Below you'll find 13 sheets that contain cadmium with their mean nearest-neighbour distance, energy above the bulk and layer spacing. These are calculated values. The method was PET-OMat-S+D3(BJ), run in UPET.

```
crystal        form  mean nearest-neighbour distance (Å)  energy above the bulk (J/m²)  layer spacing (Å)
CaCdBr4    2 layers                               2.8288                         0.195             6.3289
CdCl2      2 layers                               2.6573                         0.199             5.8918
CdMoTeO6   2 layers                               1.8735                         0.546             9.1082
CdPSe3     2 layers                               2.3274                         0.318             6.6575
CdPbTe2    3 layers                               2.8915                         0.326             8.4001
CaCdCl4    2 layers                               2.6777                         0.199             5.8262
ZnCdCl4    3 layers                               2.5107                         0.206             5.8684
MgCdI4     4 layers                               2.9369                         0.219             6.8468
CdHgCl4    2 layers                               2.6680                         0.202             5.8773
ZnCd2Cl6   2 layers                               2.5536                         0.203             5.8706
Cd3Br4Cl2  2 layers                               2.7243                         0.196             6.2441
CdI2       2 layers                               3.0036                         0.217             6.8764
CdSnS2     3 layers                               2.5523                         0.327             7.6449
```

Crystals with a higher energy above the bulk mostly have a larger layer spacing as well. It is a tendency, not a strict rule. ZnCdCl4 and CaCdBr4 go against this. ZnCdCl4 has the higher energy above the bulk, 0.206 J/m² against 0.195 J/m². Yet its layer spacing is smaller, 5.8684 Å against 6.3289 Å. The layer spacing ranges from 5.8262 Å for CaCdCl4 to 9.1082 Å for CdMoTeO6.